Using r2SCAN in GPAW 26.7.0, we calculated the electron affinity, ionisation energy and band gap of 6 films that contain phosphorus, and the results are collected in the table below. Each structure had first been relaxed with LDA, a separate method from that used for the calculations themselves.

```
crystal          crystal structure    film  electron affinity (eV)  ionisation energy (eV)  band gap (eV)
Ga3SbAsP(11-20)               P3m1   8.0 Å                    4.01                   5.105          1.096
InP(10-10)                wurtzite  14.3 Å                    3.88                   5.304          1.426
GaInAsP(11-20)                 R3m   8.1 Å                    3.89                   5.349          1.463
Ga3AsP2(100)                 I-4m2   7.7 Å                    4.10                   5.418          1.315
GaP(10-10)                wurtzite   9.9 Å                    3.77                   5.453          1.688
GaBP2(11-20)                   R3m   7.0 Å                    4.59                   5.591          0.998
```

GaP(10-10) has the largest band gap in the table, 1.688 eV, and GaBP2(11-20) the smallest band gap, 0.998 eV. The band gap and the electron affinity pull in opposite directions for most of these crystals, a larger band gap generally coming with a smaller electron affinity. The comparison of GaInAsP(11-20) with InP(10-10) goes against the trend. With 1.463 eV to 1.426 eV, GaInAsP(11-20) has the larger band gap, but with 3.89 eV to 3.88 eV, its electron affinity is the larger of the two.